# Computed density of states near the Fermi level and change in volume per atom for point defects in crystals that contain indium

Below are PBE values of density of states near the Fermi level and change in volume per atom for 12 point defects in crystals that contain indium, all calculated with GPAW 26.7.0.

```
crystal   crystal structure                      defect  DOS within 0.4 eV of the Fermi level (states/eV per atom)  change in volume (%)
In2FeS4              spinel                      25% Co                                                       0.50                  -7.9
AlGa5In2               Fmmm                       5% Hg                                                       0.41                   1.2
Mg5In2                 C2/m                      25% Ga                                                       0.37                  -2.6
LuInAu2             Heusler  Ag-doped, cell of 32 atoms                                                       0.40                  -0.5
InH2F                P4/mmm  Cd-doped, cell of 32 atoms                                                       0.07                  -0.7
LaIn3            Cu3Au type                    16.7% Sb                                                       0.57                   0.7
InAg                WC type  Au-doped, cell of 36 atoms                                                       0.33                   0.6
Ga2InAu2           P6_3/mmc  Al-doped, cell of 30 atoms                                                       0.35                  -1.5
ScTaInC               P-6m2                    12.5% Pb                                                       0.33                   0.2
GaInSbAs                R3m                      25% Se                                                       0.17                   2.3
Ti2InC             P6_3/mmc                      25% Ag                                                       0.50                  -1.4
LuInCu2             Heusler                      25% Ag                                                       0.35                   4.6
```

Values of density of states near the Fermi level range from 0.07 states/eV per atom for Cd-doped InH2F to 0.57 states/eV per atom for LaIn3 with 16.7% Sb. Within these crystals, the change in volume per atom gives little guide to the density of states near the Fermi level.